# Calculated formation energy and mean nearest-neighbour distance of crystals that contain sulfur

This table lists the formation energy and mean nearest-neighbour distance of 6 crystals that contain sulfur, which I calculated with PET-OMAD-S in UPET.

```
crystal              formation energy (eV/atom)  mean nearest-neighbour distance (Å)
Cd4Hg4TeSe4S3 (R3m)                      −0.362                               2.5897
Cd3PbS4 (Pm-3m)                          −0.498                               2.7656
Zn4CdSe4S (R3m)                          −0.656                               2.4223
AlAgS2 (I-42d)                           −0.760                               2.3249
Zn6SeS5 (P-4m2)                          −0.799                               2.3325
Ba3CaS4 (Pm-3m)                          −2.059                               3.1052
```

Knowing the formation energy of a crystal in this table tells little about its mean nearest-neighbour distance. The mean nearest-neighbour distance is largest for Ba3CaS4, at 3.1052 Å, and smallest for AlAgS2, at 2.3249 Å.